Calculations with PET-OMat-S in UPET 0.3.1 gave the elastic constant C12, minimum optical phonon frequency and elastic constant C11 shown here. The table contains 10 crystals of space group I422.

```
crystal	C12 (GPa)	min. optical phonon at Γ (cm⁻¹)	C11 (GPa)
Al4CuAu	85	69.50	136
ScNbPb4	55	50.93	87
ScNbSn4	65	64.30	101
Ga4CuIr	110	84.85	139
V2Se8I	9	28.79	17
In4CuAg	42	43.71	64
AuRhPb4	55	33.35	82
Al4CuRh	128	126.47	126
Al4CuIr	145	114.15	141
ScNbGe4	66	75.53	123
```

Among these crystals, the minimum optical phonon frequency is highest for Al4CuRh (126.47 cm⁻¹). It is lowest for V2Se8I (28.79 cm⁻¹). The minimum optical phonon frequency mostly rises with the elastic constant C12. Crystals with a higher elastic constant C12 usually show a higher minimum optical phonon frequency. Al4CuAu and ScNbGe4 go against this tendency. Al4CuAu has the higher elastic constant C12 of the two (85 GPa against 66 GPa). Yet its minimum optical phonon frequency is lower (69.50 cm⁻¹ against 75.53 cm⁻¹). A mean minimum optical phonon frequency of 103.37 cm⁻¹ holds for the 3 crystals that contain aluminium. The remaining crystals give a mean of 54.49 cm⁻¹.